This table covers 7 crystals that contain indium. For each of them it gives the volume per atom and elastic constant C13. The values come from r2SCAN calculations run in the unnamed code.

```
crystal,structure,volume per atom (Å³),C13 (GPa)
YSc2InN4,I4/mmm,12.6,123.85
In3AsP2,I-4m2,26.6,50.59
GaIn5SbN5,P3m1,17.6,30.84
ScAlIn2N4,P-42m,13.8,133.42
Y2ScInN4,I-4m2,13.4,115.13
CaInAsSe,R3m,31.9,28.59
GaInTe3,R32,30.4,31.70
```

Sorted by volume per atom, the table starts with YSc2InN4 at 12.6 Å³. It ends with CaInAsSe at 31.9 Å³. The elastic constant C13 and the volume per atom tend to move in opposite directions. This holds for most entries.

An exception appears with In3AsP2 and GaIn5SbN5. With 50.59 GPa, In3AsP2 has the higher elastic constant C13, while GaIn5SbN5 has 30.84 GPa. The volume per atom of In3AsP2, 26.6 Å³, is larger than the 17.6 Å³ of GaIn5SbN5. The mean volume per atom is 14.4 Å³ for the 4 crystals that contain nitrogen. For the rest it is 29.6 Å³.